### Point defects in crystals that contain phosphorus: maximum gap near the Fermi level and change in volume per atom

We compute the maximum gap near the Fermi level and change in volume per atom of 18 point defects in crystals that contain phosphorus with r2SCAN, using the unnamed plane-wave code, and collect the results in the table.

| crystal | crystal structure | defect | max. gap near the Fermi level (eV) | change in volume (%) |
|---|---|---|---|---|
| GaIn3P4 | Amm2 | 25% Se | 0.38 | 6.906 |
| AlP | wurtzite | 12.5% Te | 1.82 | 4.357 |
| CuPN2 | I-42d | 10% Mo | 0.82 | 2.898 |
| SrCaZn4P4 | C2/m | In-doped, cell of 30 atoms | 0.96 | 2.118 |
| TaNbP2 | Pc | Te-doped, cell of 32 atoms | 0.20 | 2.064 |
| Al4As3P | P-43m | 8.33% Sn | 1.01 | 1.840 |
| CdGeP2 | I-42d | Pb-doped, cell of 40 atoms | 0.50 | 1.726 |
| SrRuP2O8 | C2/m | 12.5% N | 0.75 | 0.925 |
| Al4SbP3 | Cm | Si-doped, cell of 32 atoms | 0.79 | 0.612 |
| HgP4 | P2_1/c | S-doped, cell of 30 atoms | 0.74 | 0.185 |
| MgGeP2 | Pna2_1 | Al-doped, cell of 32 atoms | 1.69 | 0.135 |
| Ga2AsP | Pm | Si-doped, cell of 24 atoms | 1.19 | −0.259 |
| YAlAsP | Pmm2 | S-doped, cell of 32 atoms | 0.92 | −0.446 |
| InP | wurtzite | Al-doped, cell of 48 atoms | 1.20 | −0.961 |
| BaCuSi2P3 | P2_1/m | Ni-doped, cell of 42 atoms | 0.63 | −1.277 |
| MgSiP2 | I-42d | Be-doped, cell of 40 atoms | 1.64 | −1.943 |
| ZnSnP2 | I-42d | Ni-doped, cell of 40 atoms | 0.70 | −2.300 |
| Ga5InP6 | Cm | N-doped, cell of 24 atoms | 0.29 | −4.138 |

Sorting by the change in volume per atom leaves the maximum gap near the Fermi level without any clear pattern.